# Lattice parameter a, formation energy and net spin moment per atom of crystals of space group I4_1md that contain oxygen

Here we look at 14 crystals of space group I4_1md that contain oxygen. Their lattice parameter a, formation energy and net spin moment per atom, given in the table, come from calculations with PBEsol carried out in VASP. The mean atomic mass is fixed by the formula, so it is not among the calculated results.

```
crystal  mean atomic mass (u)   a (Å)  formation energy (eV/atom)  net moment per atom (μB)
GdAgSeO                  90.0  5.3349                       -1.50                     1.750
V2SO2                    33.2  5.6186                       -1.58                     0.439
V2SeO2                   42.6  5.6500                       -1.52                     0.476
V2TeO2                   52.3  5.7023                       -1.42                     0.564
Fe3O4                    33.1  5.8225                       -1.24                     0.000
MnCr2O4                  31.8  5.9446                       -1.88                     0.000
VSiO4                    23.8  6.0485                       -2.59                     0.167
VGeO4                    31.3  6.2624                       -2.09                     0.167
TiVO4                    27.1  6.4436                       -2.79                     0.167
NbCrO4                   34.8  6.5707                       -2.46                     0.500
TaCrO4                   49.5  6.5768                       -2.55                     0.500
HfVO4                    48.9  6.5982                       -2.98                     0.167
TaVO4                    49.3  6.6266                       -2.70                     0.333
TiTaO4                   48.8  6.6859                       -2.96                     0.128
```

As a rule, though not without exceptions, a higher mean atomic mass goes together with a larger net spin moment per atom in this table. One exception is Fe3O4 compared with VSiO4. Its mean atomic mass of 33.1 u exceeds the 23.8 u of VSiO4, while its net spin moment per atom of 0.000 μB is smaller than the 0.167 μB of VSiO4. The series V2SO2 0.439 μB, V2SeO2 0.476 μB, V2TeO2 0.564 μB replaces a single element by the next one down its group, and each step raises the net spin moment per atom.